Here are calculated values for 10 crystals that contain potassium, covering volume per atom and band gap, obtained with vdW-DF using SIESTA 5.4.2.

| crystal | volume per atom (Å³) | band gap (eV) |
|---|---|---|
| KTaO3 (cubic perovskite) | 13.281 | 2.1 |
| KLaHf2O6 (I-42m) | 14.281 | 3.7 |
| KPH2SO3 (Cm) | 15.022 | 4.5 |
| RbKGeF6 (P3m1) | 16.297 | 5.2 |
| RbKBrNO8 (I-4m2) | 16.815 | 0.0 |
| CsRbK2Br2N2O16 (C222) | 17.264 | 0.0 |
| CsKBrNO8 (I-4m2) | 17.717 | 0.0 |
| CsK3I2Br2 (I4/mmm) | 45.536 | 3.9 |
| CsRbK2I2Br2 (I-4m2) | 46.536 | 3.9 |
| CsRb2KI2Br2 (I-4m2) | 47.768 | 3.9 |

Splitting the table, the 3 crystals that contain nitrogen come to a mean band gap of 0.0 eV, and the others to 3.9 eV. Comparing the volume per atom with the band gap row by row, no consistent pattern shows up.

As with any calculation of this kind, it remains open whether all of these crystals can be made, and some of them exist only on paper.